## Calculated Debye temperature and estimated Vickers hardness of crystals that contain arsenic

The table below collects the Debye temperature and estimated Vickers hardness of 12 crystals that contain arsenic, all of which were calculated with PET-MAD-S 1.6 in UPET.

| crystal | structure | elastic Debye temperature (K) | estimated Vickers hardness (GPa) |
|---|---|---|---|
| Al2SbAs | P-4m2 | 323 | 5 |
| In4Sb3As | P-4m2 | 206 | 3 |
| Al3AsP2 | C222 | 474 | 7 |
| Al2GaAs2N | P3m1 | 390 | 6 |
| Ga4AsN3 | P-43m | 507 | 12 |
| GaIn3As4 | P-43m | 253 | 4 |
| AlGaB2As4 | P-42m | 466 | 10 |
| AlIn3SbAs3 | P3m1 | 242 | 4 |
| Ga4As3P | P-43m | 342 | 6 |
| Al2GaSb2As | I-4m2 | 294 | 5 |
| Al5Ga3Sb4As4 | Pm | 303 | 5 |
| Ga2InAsN2 | P3m1 | 374 | 7 |

- The highest Debye temperature in the table is found for Ga4AsN3, namely 507 K, and the lowest for In4Sb3As, namely 206 K.
- On the whole, crystals with a higher Debye temperature also tend to have a higher estimated Vickers hardness, although the tendency is not without exceptions.
- Al3AsP2 runs against this tendency: its Debye temperature of 474 K is higher than that of AlGaB2As4 (466 K), yet its estimated Vickers hardness, 7 GPa, is lower than the 10 GPa found for AlGaB2As4.